# Crystals that contain gallium and their calculated minimum optical phonon frequency, basal-plane lattice thermal conductivity at 300 K, maximum zone-centre phonon frequency without LO shift and formation energy

We list below the minimum optical phonon frequency, basal-plane lattice thermal conductivity at 300 K, maximum zone-centre phonon frequency without LO shift and formation energy of 8 crystals that contain gallium. None of these numbers is measured: all come from PBEsol calculations run in the unnamed plane-wave code.

| crystal | min. optical phonon at Γ (cm⁻¹) | basal-plane lattice thermal conductivity at 300 K (W/(m K)) | max. phonon at Γ, no LO shift (cm⁻¹) | formation energy (eV/atom) |
|---|---|---|---|---|
| GaIn2Bi3 (I-4m2) | 22.91 | 3.3 | 173.1 | 0.064 |
| GaSb (R-3m) | 36.71 | 17.3 | 241.0 | −0.048 |
| Al2GaIn2As5 (R3m) | 34.45 | 18.2 | 363.4 | −0.290 |
| Al2Ga3Sb5 (R3m) | 31.79 | 29.3 | 323.4 | −0.119 |
| Ga3In2N5 (I-4m2) | 85.33 | 88.7 | 650.4 | −0.301 |
| AlGa4N5 (I-4m2) | 128.17 | 125.5 | 759.9 | −0.754 |
| Al2Ga3N5 (R3m) | 90.57 | 140.8 | 806.1 | −0.924 |
| GaN (wurtzite) | 136.43 | 226.1 | 678.1 | −0.588 |

The maximum zone-centre phonon frequency without LO shift ranges from 173.1 cm⁻¹ for GaIn2Bi3 up to 806.1 cm⁻¹ for Al2Ga3N5. Here the maximum zone-centre phonon frequency without LO shift and the formation energy put the crystals in opposite orders, from the first crystal to the last. If we take the 4 crystals that contain nitrogen, their maximum zone-centre phonon frequency without LO shift averages 723.6 cm⁻¹. For the rest of the table the average is 275.2 cm⁻¹.